**Crystals of space group P-6m2 that contain sulfur: calculated transverse speed of sound and elastic constant C11**

For 7 crystals of space group P-6m2 that contain sulfur we collect here the transverse speed of sound and elastic constant C11, obtained from calculations with SevenNet-l3i5 in SevenNet.

| crystal | transverse speed of sound (km/s) | C11 (GPa) |
|---|---|---|
| Ti2S2O | 3.4 | 176 |
| La2HS2F | 2.6 | 158 |
| La2HSeSF | 2.6 | 149 |
| AlGaIn2S6 | 2.5 | 108 |
| Y4As2S3 | 2.3 | 103 |
| Y4SbAsS3 | 2.0 | 81 |
| Y4Sb2S3 | 1.9 | 69 |

The transverse speed of sound spans a range from 1.9 km/s for Y4Sb2S3 to 3.4 km/s for Ti2S2O. There is a general tendency for the transverse speed of sound to be higher where the elastic constant C11 is higher. For the 3 crystals that contain yttrium, the transverse speed of sound averages 2.1 km/s. The other crystals in the table average 2.8 km/s.